# The elastic constant C33 and estimated Vickers hardness of crystals of space group P31m

Calculations with PET-OMAD-S in UPET 0.3.1 gave the elastic constant C33 and estimated Vickers hardness of 9 crystals of space group P31m. The table below shows the results.

```
crystal      C33 (GPa)  estimated Vickers hardness (GPa)
GaIn5As6           106                               3.8
AlGa2In3As6        121                               4.4
GaIn5P6            130                               4.8
AlGa2In3P6         149                               5.2
Al5InP6            156                               5.8
Al6P5N             187                               6.4
In6PN5             200                               6.8
GaIn5N6            243                               8.7
Ga6PN5             326                              13.5
```

The estimated Vickers hardness ranges from 3.8 GPa for GaIn5As6 to 13.5 GPa for Ga6PN5. The estimated Vickers hardness and the elastic constant C33 give the same order of the crystals, with no exception. The table holds 4 crystals that contain nitrogen. The mean estimated Vickers hardness is 8.8 GPa for these and 4.8 GPa for the rest. Going down the group gives the series GaIn5N6 8.7 GPa, GaIn5P6 4.8 GPa, GaIn5As6 3.8 GPa. The estimated Vickers hardness drops at every step.